### Table of elastic constant C13 and mean nearest-neighbour distance for crystals that contain calcium

Below are 11 crystals that contain calcium, each with its elastic constant C13 and mean nearest-neighbour distance as calculated with PET-OMat-S in UPET.

| crystal | C13 (GPa) | mean nearest-neighbour distance (Å) |
|---|---|---|
| SrCaCu2Sb2 (P-3m1) | 27 | 2.845 |
| CaMgTeSe (R3m) | 30 | 2.914 |
| Ca2ScVO6 (P4/mmm) | 75 | 2.068 |
| Ca2PCl (R-3m) | 17 | 2.892 |
| CaRh2O6 (P-31m) | 56 | 2.006 |
| CaCoNiSn2 (I-4m2) | 66 | 2.693 |
| Ca2MgCdO4 (P3m1) | 61 | 2.182 |
| CaMnFeP2 (I-4m2) | 35 | 2.384 |
| CaV2As2 (P-3m1) | 51 | 2.590 |
| CaIr2O6 (P-31m) | 60 | 2.028 |
| CaCrB2O6 (R-3) | 68 | 1.543 |

The elastic constant C13 ranges from 17 GPa for Ca2PCl up to 75 GPa for Ca2ScVO6. Crystals with a higher elastic constant C13 mostly have a smaller mean nearest-neighbour distance.

CaCoNiSn2 and CaRh2O6 go against this. CaCoNiSn2 has the higher elastic constant C13, 66 GPa to 56 GPa, while its mean nearest-neighbour distance of 2.693 Å is larger than the 2.006 Å of CaRh2O6. If we group by whether the crystals contain oxygen, the 5 that do average 64 GPa in elastic constant C13, and the others 38 GPa.